Transverse speed of sound, shear modulus, elastic constant C13 and formation energy across crystals that contain vanadium

This page collects 13 crystals that contain vanadium together with their transverse speed of sound, shear modulus, elastic constant C13 and formation energy, which we calculated with PET-OMAD-S using UPET.

```
crystal   structure  transverse speed of sound (km/s)  shear modulus (GPa)  C13 (GPa)  formation energy (eV/atom)
V2WC3         P-62c                               4.6                  201        176                      -0.282
Ti2VC2N       P-3m1                               5.7                  182        174                      -1.189
ZrVCN           R3m                               4.8                  156        163                      -1.105
Ta4NbVN6        P-6                               3.8                  171        148                      -1.265
V2Ru3Ge2        R3m                               3.1                   90        146                      -0.347
Ta3VW2C6        P-6                               3.3                  137        143                      -0.045
VP        NiAs type                               4.8                  122        141                      -0.917
NbVC2        P4/mmm                               4.7                  156        131                      -0.498
HfV2SiC4       P3m1                               3.4                   73        112                      -0.012
ZrTiVN3        I4mm                               4.6                  136        110                      -1.625
TaV4Si3      I4/mcm                               3.8                  105        100                      -0.555
V2Al         I4/mmm                               3.4                   61         96                      -0.145
VWSi2Ge2     P4/mmm                               4.0                  137         96                      -0.269
```

There is a general tendency for the shear modulus to be higher in crystals whose elastic constant C13 is higher, with some exceptions. One exception to this is V2Ru3Ge2, which has a higher elastic constant C13 than VWSi2Ge2 (146 GPa against 96 GPa), yet its shear modulus of 90 GPa is lower than the 137 GPa of VWSi2Ge2. Splitting the table helps here: the 4 crystals that contain nitrogen reach a mean shear modulus of 161 GPa, and the remaining ones 120 GPa. Although the elastic constant C13 of HfV2SiC4 (112 GPa) is almost equal to that of ZrTiVN3 (110 GPa), the two crystals differ markedly in shear modulus: 73 GPa against 136 GPa. The highest shear modulus in the table belongs to V2WC3 (201 GPa), and the lowest to V2Al (61 GPa).